## Computed distance to the site's neighbours and substitution energy of point defects in crystals that contain rubidium

The following table holds the distance to the site's neighbours and substitution energy of 16 point defects in crystals that contain rubidium. Each value was obtained from a PBEsol calculation in VASP.

| crystal | crystal structure | defect | mean distance to neighbours (Å) | substitution energy (eV) |
|---|---|---|---|---|
| CsRb3 | Fm-3m | Ba-doped, cell of 32 atoms | 4.768 | 0.606 |
| Rb3Sb | P6_3/mmc | Sn-doped, cell of 24 atoms | 3.964 | 1.467 |
| RbZn4As3 | P4/mmm | Cs-doped, cell of 32 atoms | 3.917 | -0.122 |
| Rb2SnCl6 | Fm-3m | Ba-doped, cell of 36 atoms | 3.403 | -1.566 |
| RbYSO | Pmm2 | Te-doped, cell of 32 atoms | 2.914 | 1.262 |
| CsRbSb2O6 | Fm-3m | Tl-doped, cell of 40 atoms | 2.824 | 1.629 |
| Rb3CuO2 | P2_1/c | K-doped, cell of 24 atoms | 2.787 | -0.049 |
| RbMnSb | P4/nmm | Zn-doped, −1.5% biaxial strain in the (001) plane, cell of 24 atoms | 2.736 | -0.350 |
| RbKWCl6 | F-43m | Bi-doped, cell of 36 atoms | 2.682 | -1.059 |
| RbCu4S3 | P4/mmm | Se-doped, cell of 32 atoms | 2.523 | 0.212 |
| Rb2AgMoCl6 | Fm-3m | Se-doped, cell of 30 atoms | 2.466 | 1.590 |
| Rb2SbCl6 | Fm-3m | S-doped, cell of 36 atoms | 2.313 | 1.660 |
| Rb2PtCl4 | P4/mmm | Pd-doped, cell of 28 atoms | 2.295 | -0.302 |
| RbZnF3 | cubic perovskite | Cd-doped, cell of 40 atoms | 2.191 | 0.659 |
| RbCdF3 | cubic perovskite | In-doped, cell of 35 atoms | 2.129 | 0.092 |
| RbKSn2O3 | R-3m | In-doped, cell of 28 atoms | 2.100 | 1.173 |

The substitution energy is highest for S-doped Rb2SbCl6 (1.660 eV). It is lowest for Ba-doped Rb2SnCl6 (-1.566 eV). Sorting the crystals by substitution energy leaves their distances to the site's neighbours without a recognizable pattern. Averaged over the 4 crystals that contain antimony, the substitution energy is 1.101 eV. For the remaining crystals the mean is 0.208 eV.

All defects considered here carry no charge. Their energies are given for exchange of atoms with the pure elements.